## Calculated density and shortest interatomic distance of crystals with the bcc structure

Listed below are 10 crystals with the bcc structure with their density and shortest interatomic distance. These are calculated values, obtained with PBE in the unnamed code. As a rule, PBE overestimates volumes a little, so the densities it gives are slightly below the measured values.

\begin{tabular}{lrr}
\hline
crystal & density (g/cm³) & shortest distance (Å) \\
\hline
Eu & 6.0 & 3.801 \\
B & 2.9 & 1.998 \\
Na & 1.0 & 3.637 \\
Fe & 8.2 & 2.452 \\
Li & 0.6 & 2.975 \\
Nb & 8.5 & 2.866 \\
Ta & 16.4 & 2.875 \\
V & 6.3 & 2.596 \\
W & 18.9 & 2.757 \\
Mo & 10.1 & 2.737 \\
\hline
\end{tabular}

The density ranges from 0.6 g/cm³ for Li to 18.9 g/cm³ for W. There is no evident connection between the shortest interatomic distance and the density among these crystals.